### Crystals of two elements compared by elastic constant C11, bulk modulus, volume per atom and density

We calculated the elastic constant C11, bulk modulus, volume per atom and density of 8 crystals of two elements with GAM in VASP, and the table summarizes the results.

| crystal | structure | C11 (GPa) | bulk modulus (GPa) | volume per atom (Å³) | density (g/cm³) |
|---|---|---|---|---|---|
| VIr | P4/mmm | 515.8 | 258.0 | 13.8 | 14.643 |
| GeO2 | I-42d | 65.1 | 31.0 | 16.7 | 3.469 |
| ScP | rock salt | 200.5 | 91.8 | 18.5 | 3.409 |
| SnO2 | I-42d | 35.1 | 17.4 | 23.4 | 3.570 |
| CO2 | I-42d | 324.5 | 154.4 | 7.7 | 3.159 |
| TiP | rock salt | 326.2 | 130.6 | 14.6 | 4.469 |
| GaP | rock salt | 124.5 | 72.1 | 17.1 | 4.896 |
| HfIr | P4/mmm | 279.1 | 196.2 | 17.5 | 17.622 |

The elastic constant C11 and the bulk modulus tend to go together in this table: a higher elastic constant C11 usually comes with a higher bulk modulus. The trend does not hold for TiP and HfIr. The elastic constant C11 is 326.2 GPa for TiP and 279.1 GPa for HfIr, while the bulk modulus is 130.6 GPa and 196.2 GPa respectively, so the bulk modulus of TiP is lower.